The minimum direct gaps below are computed values. We got them with r2SCAN in VASP, for 11 crystals of space group P3m1. Structures first, then these numbers. The structures were relaxed with PBE+D3(BJ). One column doesn't come from the calculations: the mean atomic mass. You get that from the formula. One thing to keep in mind. These calculations do not tell us whether every one of these crystals can be made. Some exist only on paper.

```
crystal     minimum direct gap (eV)  mean atomic mass (u)
W4Se7S                        1.194                   110
ZrHfSe2S2                     1.498                    82
GePbP2                        0.599                    85
HfSn3Se6S2                    1.205                    89
ZrSnSeS3                      1.413                    64
Al3Ga5Se8                     1.714                    66
ZrSeS                         1.514                    67
GaInTeSe                      0.398                    98
WMoTeS3                       1.401                    84
SnPbP2                        1.053                    97
SiPbP2                        1.270                    74
```

For the minimum direct gap, the two ends are Al3Ga5Se8 at 1.714 eV and GaInTeSe at 0.398 eV. Now compare the mean atomic mass with the minimum direct gap. A higher mean atomic mass mostly comes with a smaller minimum direct gap.

Here's an exception. The mean atomic mass of W4Se7S, 110 u, is higher than the 85 u of GePbP2. Even so, the minimum direct gap of W4Se7S is larger: 1.194 eV, where GePbP2 has 0.599 eV. Average the minimum direct gap over the 3 crystals that contain zirconium. You get 1.475 eV. Over the rest, 1.104 eV. Take SiPbP2 1.270 eV, GePbP2 0.599 eV, SnPbP2 1.053 eV. One element swaps for the next one down the group. The minimum direct gap has no steady trend. Compare GePbP2 and WMoTeS3. The mean atomic mass is almost the same, 85 u and 84 u. The minimum direct gap isn't: 0.599 eV against 1.401 eV.